Computed mean nearest-neighbour distance, minimum direct gap, effective electron mass and density for crystals of space group P3m1

Using the unnamed code, r2SCAN calculations were carried out for 8 crystals of space group P3m1. The table holds their calculated mean nearest-neighbour distance, minimum direct gap, effective electron mass and density. Calculations of this kind left open whether all these crystals can be made. Several of them are known only as computed structures.

```
crystal,mean nearest-neighbour distance (Å),minimum direct gap (eV),electron mass (mₑ),density (g/cm³)
La2Lu2Y2O9,2.30,4.194,1.9,7.404
YSc3Ga2N6,2.23,1.262,0.3,5.504
Zn4TeSe3,2.48,1.040,0.1,5.374
MgZnCdTe3,2.73,1.550,0.1,4.983
Mg3Zn2CdO6,1.98,1.237,0.3,4.563
MgGeAsN,2.05,1.607,0.3,4.299
Ga5InP6,2.38,1.273,0.2,4.251
Y4AlGaAs6,2.64,0.787,0.1,4.167
```

Crystals with a larger mean nearest-neighbour distance mostly had a smaller effective electron mass. Against this, La2Lu2Y2O9 had a larger mean nearest-neighbour distance than Mg3Zn2CdO6 (2.30 Å and 1.98 Å), while its effective electron mass was larger (1.9 mₑ and 0.3 mₑ). Of all entries, MgZnCdTe3 gave the largest mean nearest-neighbour distance (2.73 Å) and Mg3Zn2CdO6 the smallest (1.98 Å).